### Crystals of space group Pm-3m that contain oxygen and their calculated band gap and lattice parameter a

The table below lists the band gap and lattice parameter a of 9 crystals of space group Pm-3m that contain oxygen, calculated with PBE+D3(BJ) in CP2K. The mean atomic mass requires no calculation beyond the formula itself.

```
crystal  mean atomic mass (u)  band gap (eV)  a (Å)
K8SeO3                     37          1.576  6.712
K3BrO                      43          0.903  5.184
K3IO                       52          1.111  5.278
SrCd3O4                    61          0.000  4.865
K3AuO                      66          0.462  5.214
Ca3PbO                     69          0.000  4.840
Sr3SnO                     80          0.000  5.125
Sr3PbO                     97          0.000  5.182
Ba3PbO                    127          0.000  5.530
```

On the whole, the band gap follows the lattice parameter a: where the lattice parameter a is larger, the band gap is usually larger too. One departure from the trend: Ba3PbO has a larger lattice parameter a than K3BrO (5.530 Å versus 5.184 Å), while its band gap is smaller (0.000 eV versus 0.903 eV).

Band gaps calculated with PBE+D3(BJ) are usually smaller than measured ones.